The table below lists maximum atomic orbital moment and maximum atomic spin moment for 16 crystals of four elements, calculated with r2SCAN+SOC in VASP. Structural relaxation had been carried out earlier with r2SCAN, not with the method of these calculations. The mean atomic mass requires no calculation of the kind described here. It is fixed by the formula.

| crystal | structure | mean atomic mass (u) | max. orbital moment of an atom (μB) | max. spin moment of an atom (μB) |
|---|---|---|---|---|
| Ca2LiRuO6 | I4/m | 28 | 0.08 | 0.7 |
| Sr2LiRuO6 | I4/m | 38 | 0.07 | 0.7 |
| Ba2WMoO6 | Fm-3m | 65 | 0.07 | 1.9 |
| MnCoIrGe | F-43m | 95 | 0.05 | 3.5 |
| MnCoPtGe | F-43m | 95 | 0.04 | 3.9 |
| Ba2TaFeO6 | P4/mmm | 61 | 0.04 | 4.0 |
| Al7Co3Ni2Pt2 | P2/m | 62 | 0.03 | 1.2 |
| Sr2TiRuO6 | Fm-3m | 42 | 0.03 | 1.4 |
| TaFePb2O6 | P4/mmm | 75 | 0.03 | 4.1 |
| LaTiAl2O6 | P4/mmm | 34 | 0.02 | 1.0 |
| BaFe2SnO6 | P4/mmm | 46 | 0.02 | 3.4 |
| V2CoNi2Si4 | P3m1 | 43 | 0.02 | 0.8 |
| SrCaRu2O6 | P4/mmm | 43 | 0.01 | 1.5 |
| Sr2LuFeO6 | Fm-3m | 50 | 0.01 | 2.6 |
| MnAlSbS | R3m | 59 | 0.00 | 4.4 |
| Sr2YFeO6 | Fm-3m | 42 | 0.00 | 2.6 |

For the 3 entries that contain manganese, the mean maximum atomic spin moment comes to 3.9 μB. The rest of the table averages 2.0 μB. In general, the mean atomic mass is higher where the maximum atomic spin moment is larger. An exception is found in Sr2YFeO6 and Al7Co3Ni2Pt2: the maximum atomic spin moment of Sr2YFeO6 is larger (2.6 μB against 1.2 μB), but its mean atomic mass of 42 u is lower than the 62 u of Al7Co3Ni2Pt2.